Crystals of space group R-3 that contain antimony: mean nearest-neighbour distance and density

The table below holds the mean nearest-neighbour distance and density for 7 crystals of space group R-3 that contain antimony. All values are computed with PET-MAD-S 1.6 in UPET.

| crystal | mean nearest-neighbour distance (Å) | density (g/cm³) |
|---|---|---|
| NaSbF6 | 1.9469 | 3.64 |
| KSbO3 | 2.1202 | 4.49 |
| Li2NbSbO6 | 1.9637 | 5.15 |
| Ba2BiSbO6 | 2.1839 | 7.40 |
| NaSbO3 | 2.0535 | 4.93 |
| Pt2Bi3Sb | 2.7656 | 12.56 |
| SnSb7 | 2.9510 | 6.64 |

Crystals with a larger mean nearest-neighbour distance mostly have a higher density as well. This does not hold for KSbO3 and Li2NbSbO6: KSbO3 has the larger mean nearest-neighbour distance of the two, 2.1202 Å against 1.9637 Å, and still the lower density, 4.49 g/cm³ against 5.15 g/cm³. In this table Pt2Bi3Sb reaches the highest density, 12.56 g/cm³, while NaSbF6 has the lowest density, 3.64 g/cm³.